**Calculated mean nearest-neighbour distance, formation energy and density of states near the Fermi level of crystals of three elements**

We computed the mean nearest-neighbour distance, formation energy and density of states near the Fermi level of 11 crystals of three elements at the SCAN level in VASP, and the table gathers the values.

| crystal | mean nearest-neighbour distance (Å) | formation energy (eV/atom) | DOS within 0.2 eV of the Fermi level (states/eV per atom) |
|---|---|---|---|
| ScNi2Sn (Heusler) | 2.68 | −0.585 | 0.587 |
| InAgPb2 (P-6m2) | 2.90 | 0.073 | 0.401 |
| ZnCd3N (Pm-3m) | 2.47 | 0.535 | 0.399 |
| Hf2Al3Ni (R-3m) | 2.66 | −0.577 | 0.786 |
| Si5Sn2Pb (Cmm2) | 2.48 | 0.226 | 0.040 |
| HfTaAl4 (F-43m) | 2.72 | −0.326 | 0.430 |
| SiH2S (P4/mmm) | 1.80 | 0.153 | 0.176 |
| HfWSi4 (Amm2) | 2.58 | −0.128 | 0.409 |
| LiNi2Sn (Heusler) | 2.56 | −0.261 | 0.607 |
| W3Mo2N5 (P-6m2) | 2.16 | −0.228 | 0.556 |
| InNiBi (half-Heusler) | 2.75 | −0.031 | 0.379 |

On the whole, the density of states near the Fermi level falls as the formation energy rises. One departure concerns ZnCd3N and SiH2S. With 0.535 eV/atom, ZnCd3N has a higher formation energy than SiH2S with 0.153 eV/atom, but its density of states near the Fermi level is higher: 0.399 states/eV per atom compared with 0.176 states/eV per atom.